### Films with (11-20) faces: electron affinity, minimum direct gap and ionisation energy

Below you'll find electron affinity, minimum direct gap and ionisation energy of 7 films with (11-20) faces, as calculated with revPBE+D3(BJ) in SIESTA 5.4.2. Before these runs, all structures were relaxed with PBEsol.

| crystal | crystal structure | film | electron affinity (eV) | minimum direct gap (eV) | ionisation energy (eV) |
|---|---|---|---|---|---|
| Al3In2As2P3(11-20) | R3m | 6.1 Å | 4.669 | 0.61 | 5.2 |
| GaAlSb2(11-20) | R3m | 8.7 Å | 3.759 | 1.13 | 4.5 |
| MgGeN2(11-20) | P3m1 | 6.4 Å | 3.492 | 1.21 | 4.7 |
| AlB2N3(11-20) | P3m1 | 8.2 Å | 2.875 | 2.44 | 5.1 |
| Li2Ag2BrCl3(11-20) | R3m | 9.5 Å | 3.480 | 2.65 | 6.1 |
| MgZn3CdS5(11-20) | R3m | 7.8 Å | 3.103 | 2.85 | 6.0 |
| LaGaO3(11-20) | R-3c | 5.5 Å | 2.519 | 3.22 | 5.6 |

Of all entries, Al3In2As2P3(11-20) shows the largest electron affinity, 4.669 eV, and LaGaO3(11-20) the smallest, 2.519 eV. There is a tendency for electron affinity and minimum direct gap to move in opposite directions: where the electron affinity is larger, the minimum direct gap is usually smaller.

Against the tendency, Li2Ag2BrCl3(11-20) and AlB2N3(11-20) stand the other way round in minimum direct gap: Li2Ag2BrCl3(11-20) has the larger electron affinity (3.480 eV vs. 2.875 eV), but a minimum direct gap of 2.65 eV, which is larger than 2.44 eV. MgGeN2(11-20) and Li2Ag2BrCl3(11-20) have nearly the same electron affinity (3.492 eV and 3.480 eV), yet their minimum direct gap differs clearly, 1.21 eV against 2.65 eV. If you take the 3 crystals that contain aluminium, their electron affinity averages 3.768 eV, while the rest come to 3.149 eV.